This table holds calculated formation energy, volume per atom and shear modulus for 16 crystals of space group Fm-3m. The method was SevenNet-l3i5, and the program was SevenNet. Mean atomic mass comes from the formula, not from the calculations.

| crystal | formation energy (eV/atom) | mean atomic mass (u) | volume per atom (Å³) | shear modulus (GPa) |
|---|---|---|---|---|
| TiPd7 | -0.328 | 99.1 | 15.36 | 58.34 |
| HfTiPb2O6 | -2.417 | 73.7 | 13.38 | 58.46 |
| Cs2WCl6 | -1.467 | 73.6 | 32.90 | 3.34 |
| Sr2HfPbO6 | -2.497 | 65.7 | 14.90 | 66.50 |
| Ba2TaGaO6 | -2.710 | 62.1 | 13.56 | 79.73 |
| Ba2NbRuO6 | -2.342 | 56.5 | 13.90 | 71.47 |
| K2TaBiO6 | -1.871 | 56.4 | 14.07 | 86.45 |
| Sr2GePbO6 | -1.903 | 55.1 | 13.54 | 66.97 |
| K2WCl6 | -1.406 | 52.7 | 28.36 | 3.75 |
| Sr2TiPbO6 | -2.370 | 52.6 | 13.94 | 63.69 |
| Ba2TiRuO6 | -2.422 | 52.0 | 13.24 | 84.52 |
| LaAl2BiO6 | -2.661 | 49.8 | 11.00 | 107.01 |
| LaLuAl2O6 | -3.207 | 46.4 | 10.53 | 118.67 |
| K2NbSbO6 | -2.001 | 38.9 | 13.11 | 107.25 |
| KLaTi2O6 | -3.003 | 37.0 | 12.16 | 96.60 |
| CaZrTi2O6 | -2.695 | 32.3 | 11.69 | 68.63 |

A larger volume per atom usually goes with a lower shear modulus in this table. Compare K2TaBiO6 and HfTiPb2O6. K2TaBiO6 has the larger volume per atom, 14.07 Å³ against 13.38 Å³. Its shear modulus, 86.45 GPa, is still higher than the 58.46 GPa of HfTiPb2O6. Among the 13 crystals that contain oxygen, the mean shear modulus is 82.77 GPa. Among the others it is 21.81 GPa.